## Point defects in crystals that contain fluorine: maximum shift of a host atom and outward shift of the neighbours

The table lists 11 point defects in crystals that contain fluorine with their maximum shift of a host atom and outward shift of the neighbours. We calculate all values with SevenNet-0 in SevenNet.

```
crystal    crystal structure                                                                              defect  max. shift of a host atom (Å)  mean outward shift of neighbours (Å)
LuF3                   P-3c1                                  F vacancy (next to 6 F and 3 Lu), cell of 23 atoms                          0.708                                  -0.5
CaHfO2F2                 R3m                                           F vacancy (7-fold site), cell of 23 atoms                          0.653                                  -0.2
MgCdF4                  Cmmm  F vacancy (4-fold site), +1.5% biaxial strain in the (010) plane, cell of 23 atoms                          0.424                                   0.1
H4NF                  P6_3mc                                           H vacancy (site 2 of 2), cell of 35 atoms                          0.365                                   0.4
CsCdF3      cubic perovskite                                                        Cd vacancy, cell of 34 atoms                          0.314                                   0.3
Mg3FeF8                 Cmmm                                           F vacancy (site 1 of 3), cell of 23 atoms                          0.259                                   0.2
Na5AgF6                 P2/m                                          Na vacancy (site 3 of 3), cell of 23 atoms                          0.235                                   0.1
Rb2SnF6                  P-3                                                        Rb vacancy, cell of 26 atoms                          0.226                                   0.1
KBe2BO3F2                R32                                                         K vacancy, cell of 35 atoms                          0.171                                   0.2
RbKMg2F6              P4/mmm                                           F vacancy (site 1 of 3), cell of 29 atoms                          0.131                                   0.1
Mn3NiF8                 P2/m                                   Ni-on-Mn antisite (site 2 of 2), cell of 24 atoms                          0.080                                  -0.1
```

The outward shift of the neighbours ranges from -0.5 Å for the F vacancy in LuF3 to 0.4 Å for the H vacancy in H4NF. The outward shift of the neighbours neither rises nor falls in any clear way with the maximum shift of a host atom here.